**Memo on ionisation energy and band gap of films that contain germanium**

The ionisation energy and band gap of 8 films that contain germanium are tabulated below. I obtained them from calculations with PBEsol, carried out in GPAW 26.7.0 with local orbitals.

| crystal | crystal structure | film | ionisation energy (eV) | band gap (eV) |
|---|---|---|---|---|
| Si2Ge3C(11-20) | P3m1 | 3.7 Å | 4.69 | 0.4 |
| GeSe2(110) | Pa-3 | 9.6 Å | 4.39 | 0.5 |
| Ge2BiSbTe5(010) | Cm | 12.1 Å | 4.48 | 0.5 |
| GeSnN2(010) | Ima2 | 11.5 Å | 4.45 | 0.6 |
| GeTe(11-20) | R3m | 8.3 Å | 4.56 | 0.6 |
| GeS(11-20) | R3m | 11.3 Å | 4.81 | 0.8 |
| GeSn(110) | zinc blende | 4.3 Å, H-capped | 4.77 | 1.6 |
| Zn2GeSn2O8(100) | C2/m | 5.2 Å | 7.21 | 2.2 |

The data show a positive link between band gap and ionisation energy, although some crystals may not follow it. I find that GeSnN2(010) and Si2Ge3C(11-20) break the tendency. GeSnN2(010) has the larger band gap (0.6 eV to 0.4 eV), while its ionisation energy, 4.45 eV, is lower than that of Si2Ge3C(11-20), 4.69 eV. The ionisation energy ranges from 4.39 eV for GeSe2(110) to 7.21 eV for Zn2GeSn2O8(100).